Calculated values of the maximum zone-centre phonon frequency without LO shift, minimum optical phonon frequency and mean nearest-neighbour distance follow for 6 crystals of space group P-4m2. The method is r2SCAN+D3(BJ), and the program is the unnamed code. Unlike the other columns, the mean atomic mass is fixed by the chemical formula.

```
crystal,mean atomic mass (u),"max. phonon at Γ, no LO shift (cm⁻¹)",min. optical phonon at Γ (cm⁻¹),mean nearest-neighbour distance (Å)
GaAlN2,31,716,264,1.90
InAlN2,42,655,210,1.97
ScTaO4,48,696,-135,2.01
YTaO4,56,684,-176,2.10
Zr3HfS8,59,388,-74,2.53
Ga3AlAs4,67,390,71,2.44
```

The mean nearest-neighbour distance ranges from 1.90 Å for GaAlN2 to 2.53 Å for Zr3HfS8. In most cases, a crystal whose mean atomic mass is higher also has a larger mean nearest-neighbour distance. Compare Ga3AlAs4 with Zr3HfS8: the mean atomic mass is 67 u and 59 u, so Ga3AlAs4 has the higher mean atomic mass. The mean nearest-neighbour distance of Ga3AlAs4 (2.44 Å) is nevertheless smaller than that of Zr3HfS8 (2.53 Å). Imaginary phonon frequencies are listed in the table as negative numbers. Where one occurs, the structure is unstable in the given form.